The following table holds calculated values. It gives the minimum direct gap and formation energy for 6 crystals that contain potassium. The calculations used PBEsol in GPAW. The mean atomic mass is fixed by the composition. It was not calculated.

| crystal | structure | minimum direct gap (eV) | formation energy (eV/atom) | mean atomic mass (u) |
|---|---|---|---|---|
| K2SnCl6 | P4/mnc | 2.7 | -1.542 | 45.5 |
| K2SnPbF6 | P4/mmm | 1.9 | -2.377 | 51.8 |
| K2MgC2O6 | R-3m | 4.1 | -1.971 | 20.2 |
| K2ZnO2 | Immm | 0.5 | -1.180 | 35.1 |
| K3Na3Cu6As4 | Cm | 0.7 | -0.246 | 54.2 |
| KGeI3 | cubic perovskite | 0.2 | -0.940 | 98.5 |

K2MgC2O6 has the largest minimum direct gap in the table, at 4.1 eV. KGeI3 has the smallest, at 0.2 eV. In most cases, the crystal with the higher formation energy has the smaller minimum direct gap. K2SnCl6 and K2SnPbF6 form an exception. K2SnCl6 has the higher formation energy of the two, with -1.542 eV/atom against -2.377 eV/atom. Its minimum direct gap, however, is larger, with 2.7 eV against 1.9 eV.